Results for crystals of space group Pnma: volume per atom, minimum optical phonon frequency and density

Below are 11 crystals of space group Pnma with their volume per atom, minimum optical phonon frequency and density. All values come from SevenNet-0 calculations run in SevenNet.

| crystal | volume per atom (Å³) | min. optical phonon at Γ (cm⁻¹) | density (g/cm³) |
|---|---|---|---|
| Sc2Se3 | 21.4 | 33.9 | 5.06 |
| Pd2Si | 14.6 | 47.7 | 9.16 |
| LiZnF3 | 10.8 | −54.9 | 3.98 |
| In2SiO5 | 13.9 | 37.6 | 5.04 |
| ThS2 | 22.6 | 33.0 | 7.25 |
| ThTe2 | 31.3 | 36.6 | 8.62 |
| ThSe2 | 25.8 | 34.6 | 8.38 |
| CoSi | 11.8 | 119.0 | 6.13 |
| SnSO5 | 15.5 | −146.2 | 3.52 |
| TlPbBr3 | 35.9 | 12.3 | 6.03 |
| NaAgS | 23.8 | 28.3 | 3.80 |

Crystals with a higher density mostly have a higher minimum optical phonon frequency as well. ThS2 goes against this tendency. Its density is higher than that of In2SiO5 (7.25 g/cm³ against 5.04 g/cm³), yet its minimum optical phonon frequency is lower (33.0 cm⁻¹ against 37.6 cm⁻¹). With a density of 6.13 g/cm³ for CoSi and 6.03 g/cm³ for TlPbBr3, the two are close in density, yet their minimum optical phonon frequencies differ clearly: 119.0 cm⁻¹ against 12.3 cm⁻¹.

In this table, a negative phonon frequency marks an imaginary mode, so the structure as given is not stable.